This table gives mean nearest-neighbour distance and density for 13 crystals of space group R-3c, all values calculated with CHGNet 0.3.0 in the chgnet package.

| crystal | mean nearest-neighbour distance (Å) | density (g/cm³) |
|---|---|---|
| LaFeO3 | 2.1035 | 6.45 |
| AlBO3 | 1.4975 | 3.52 |
| Al2S3 | 2.3888 | 2.87 |
| Fe2S3 | 2.2066 | 4.98 |
| VBO3 | 1.5224 | 3.88 |
| In2O3 | 2.1532 | 6.96 |
| Al2O3 | 1.8756 | 3.86 |
| LuBO3 | 1.5574 | 6.85 |
| K2Br3 | 3.2222 | 2.89 |
| Ga2O3 | 1.9508 | 6.21 |
| CdCO3 | 1.5082 | 4.73 |
| LaAlO3 | 2.0363 | 6.38 |
| SO3 | 1.6718 | 4.11 |

K2Br3 has the largest mean nearest-neighbour distance in the table, at 3.2222 Å, and AlBO3 the smallest, at 1.4975 Å. Across the table, density does not follow mean nearest-neighbour distance in any evident way. Along Al2O3 1.8756 Å, Ga2O3 1.9508 Å, In2O3 2.1532 Å, with one element descending its group, the mean nearest-neighbour distance grows at every step.